Notes on density, volume per atom and density of states near the Fermi level of crystals of three elements

Below are the density, volume per atom and density of states near the Fermi level for 11 crystals of three elements. All values are my own calculations, done with RPBE in SIESTA.

```
crystal   structure  density (g/cm³)  volume per atom (Å³)  DOS within 0.2 eV of the Fermi level (states/eV per atom)
TaNbC           R3m             11.0                14.377                                                      0.677
TiAlMo6        Pm-3              8.4                15.983                                                      0.746
NiPtRu2      P4/mmm             13.6                13.886                                                      1.796
Ni3RuSn4         R3              9.0                17.324                                                      0.525
Pt2BC2       I4/mmm             13.0                10.852                                                      0.425
InNiAg     P6_3/mmc              8.7                17.912                                                      0.577
KNaAu2       P4/mmm              6.6                28.501                                                      0.139
TiMoSi        P-62m              6.2                15.445                                                      0.972
AlCuAg2        P3m1              7.7                16.441                                                      0.210
TiAlRu2     Heusler              8.0                14.389                                                      0.920
Li2AgSn       F-43m              5.3                18.755                                                      0.282
```

On the whole, the volume per atom is smaller where the density is higher. An exception is InNiAg: its density is higher than that of TiMoSi (8.7 g/cm³ against 6.2 g/cm³), yet its volume per atom is larger (17.912 Å³ against 15.445 Å³). Why InNiAg is denser than TiMoSi despite its larger volume per atom: its atoms are heavier on average (94 u against 57 u). As density is mean atomic mass over volume per atom, this is the whole explanation. KNaAu2 has the largest volume per atom in the table, 28.501 Å³, and Pt2BC2 has the smallest volume per atom, 10.852 Å³.